Here are 10 crystals of three elements with their densities of states near the Fermi level. The values were calculated with PBEsol, using FLEUR MaX-R8.1. The mean atomic mass is not a result of the calculations. It follows directly from the formula.

```
crystal   structure  mean atomic mass (u)  DOS within 0.2 eV of the Fermi level (states/eV per atom)
Zr4AlIn       P-6m2                    84                                                        1.0
ZrTiC2         R-3m                    41                                                        0.2
NbCo2Pt      P4/mmm                   101                                                        0.6
CaCu2Ge2     I4/mmm                    62                                                        0.3
Li2CdPb     Heusler                    83                                                        0.3
ZrTiN2        P-6m2                    42                                                        0.3
InCuSn2       P-3m1                   104                                                        0.4
PrTl2Cd     Heusler                   166                                                        2.2
Zr3NbN4        Cmmm                    53                                                        0.4
Mg2HgO3      I4/mmm                    50                                                        0.1
```

PrTl2Cd has the highest density of states near the Fermi level in the table, at 2.2 states/eV per atom. The lowest density of states near the Fermi level belongs to Mg2HgO3, at 0.1 states/eV per atom. The density of states near the Fermi level and the mean atomic mass mostly move together in this table, with a higher density of states near the Fermi level usually meaning a higher mean atomic mass. An example that does not fit is Zr4AlIn, whose density of states near the Fermi level of 1.0 states/eV per atom is higher than the 0.4 states/eV per atom of InCuSn2, while its mean atomic mass, at 84 u, is lower than the 104 u of InCuSn2.